Here 6 crystals of space group R-3c appear with their maximum atomic spin moment and band gap, each computed with PBE using CP2K 2026.2.

\begin{tabular}{lrr}
\hline
crystal & max. spin moment of an atom (μB) & band gap (eV) \\
\hline
MnBO3 & 4.032 & 0.00 \\
LaFeO3 & 3.938 & 0.92 \\
YCrO3 & 2.853 & 1.77 \\
LuCrO3 & 2.814 & 1.81 \\
LaCrO3 & 2.805 & 1.66 \\
V2O3 & 1.233 & 0.00 \\
\hline
\end{tabular}

MnBO3 has the largest maximum atomic spin moment in the table, 4.032 μB, and V2O3 the smallest, 1.233 μB. The table reveals no clear link between the band gap and the maximum atomic spin moment.